For 11 crystals of space group Pm, the Young's modulus and volume per atom were calculated with MACE-MPA-0+D3(BJ), using MACE, and are given below.

| crystal | Young's modulus (GPa) | volume per atom (Å³) |
|---|---|---|
| InBi2SbTe6 | 40 | 32.397 |
| Bi4Te3Se3 | 34 | 30.640 |
| In3SbAs2 | 47 | 30.626 |
| Bi2Sb2Te3Se3 | 41 | 30.057 |
| Bi4Sb4Te5SeS6 | 44 | 28.232 |
| Ga3SbAs2 | 76 | 24.667 |
| Al3SbAs2 | 81 | 24.461 |
| Zn2CdHgSe2S2 | 49 | 24.072 |
| Zn5HgS6 | 70 | 20.478 |
| MgZn2GaInO6 | 117 | 12.106 |
| Li6AsPO8 | 105 | 10.148 |

Where the volume per atom was larger, the Young's modulus was usually lower. The tendency did not hold for Ga3SbAs2 and Zn2CdHgSe2S2. Ga3SbAs2 had a volume per atom of 24.667 Å³ and a Young's modulus of 76 GPa, while Zn2CdHgSe2S2 had 24.072 Å³ and 49 GPa, so the larger volume per atom came with the higher Young's modulus.

A mean Young's modulus of 40 GPa was found for the 4 crystals that contain tellurium, compared with 78 GPa for the remaining ones. The calculated Young's modulus was highest for MgZn2GaInO6 (117 GPa) and lowest for Bi4Te3Se3 (34 GPa). The Young's modulus decreased at every step down the group in the series Al3SbAs2 81 GPa, Ga3SbAs2 76 GPa, In3SbAs2 47 GPa.